For 6 crystals of space group Cmmm, we calculated the effective hole mass, minimum direct gap, volume per atom and formation energy with LAK in VASP, and the results are gathered in the table below.

```
crystal  hole mass (mₑ)  minimum direct gap (eV)  volume per atom (Å³)  formation energy (eV/atom)
TiSiO4            1.741                    1.609                   9.2                      -3.061
ScAsO4            1.820                    1.612                  10.8                      -2.394
ScSbO4            1.729                    2.476                  12.0                      -2.693
ScTaO4            2.082                    3.153                  12.1                      -3.534
YTaO4             2.326                    3.265                  13.5                      -3.520
YNbO4             2.287                    2.862                  13.5                      -3.399
```

There is a general tendency for the volume per atom to be larger in crystals whose minimum direct gap is larger. Not every pair follows this. Although ScTaO4 has a larger minimum direct gap than YNbO4 (3.153 eV against 2.862 eV), its volume per atom is smaller (12.1 Å³ against 13.5 Å³).